The table lists 9 point defects in crystals that contain cadmium. For each, the substitution energy, change in volume per atom and distance to the site's neighbours come from MACE-MPA-0 calculations run in MACE 0.3.16.

```
crystal     crystal structure                      defect  substitution energy (eV)  change in volume (%)  mean distance to neighbours (Å)
LiCdC12                P6/mmm  Hg-doped, cell of 56 atoms                      0.21                   5.2                             4.05
MgZnCd2Te4               Amm2  Sb-doped, cell of 32 atoms                      1.22                   0.3                             2.76
CdSnAs2                 I-42d  Sb-doped, cell of 32 atoms                      0.58                   0.5                             2.69
Zn2CdHgS4                P3m1  Sb-doped, cell of 32 atoms                      2.31                   2.9                             2.68
Cd5Te4Se                   Cm   S-doped, cell of 30 atoms                     -0.20                  -2.4                             2.62
CaCdGeP2               P6_3mc  Ag-doped, cell of 30 atoms                      0.52                  -0.9                             2.52
GaCd2CuSe4              I-42m  Zn-doped, cell of 32 atoms                     -0.02                   0.1                             2.49
Zn2Cd2SeS3               P3m1   N-doped, cell of 32 atoms                      2.96                  -2.3                             2.06
CsCdF3       cubic perovskite  Al-doped, cell of 35 atoms                     -4.37                  -1.3                             1.88
```

- The change in volume per atom is largest for Hg-doped LiCdC12 (5.2 %) and smallest for S-doped Cd5Te4Se (-2.4 %).
- Crystals with a larger change in volume per atom mostly have a larger distance to the site's neighbours as well, though not without exceptions.
- An exception is Sb-doped Zn2CdHgS4: its change in volume per atom is larger than that of Sb-doped MgZnCd2Te4 (2.9 % against 0.3 %), yet its distance to the site's neighbours is smaller (2.68 Å against 2.76 Å).
- Of the crystals, 3 contain selenium. Their mean change in volume per atom is -1.5 %, that of the others 1.1 %.